Calculated values of the bulk modulus, Young's modulus and transverse speed of sound for 17 crystals that contain palladium are collected in the table. The calculations used MACE-MPA-0 in MACE 0.3.16.

```
crystal        structure  bulk modulus (GPa)  Young's modulus (GPa)  transverse speed of sound (km/s)
PdSb           NiAs type               100.5                  76.46                             1.763
ScPdIr              Imma               156.4                 132.09                             2.099
MnCoPd2               Cm               137.1                 142.01                             2.372
Co5PdSi5Ge          Pmm2               152.7                 157.95                             2.888
PdPt              P4/mmm               203.6                 162.15                             1.912
FePd                R-3m               163.6                 170.10                             2.589
NiPdPt6Si8            Pm               179.9                 179.72                             2.481
Ni6PdIrSi8            Pm               162.2                 181.08                             3.110
NiPd                P4mm               177.0                 182.93                             2.581
Co2NiPdSi3Ge          Pm               167.2                 188.12                             3.178
PdIrSi2           Pmc2_1               169.9                 193.46                             2.715
MnCoNiPd            Pmm2               162.8                 193.49                             2.878
Co3Pd3PtW          P-4m2               203.9                 220.08                             2.511
Co6NiPd             Pmm2               194.1                 227.68                             3.059
Ni7Pd               P2/m               207.7                 236.57                             3.118
Pd3Rh5Mo            Imm2               223.5                 265.42                             2.954
PdIr3         Cu3Au type               327.7                 404.63                             2.829
```

At the top of the range of Young's modulus is PdIr3 with 404.63 GPa. At the bottom is PdSb with 76.46 GPa. On the whole, the bulk modulus is higher where the Young's modulus is higher. The tendency does not hold for MnCoNiPd and PdPt: MnCoNiPd has the higher Young's modulus, 193.49 GPa against 162.15 GPa, but a lower bulk modulus, 162.8 GPa against 203.6 GPa.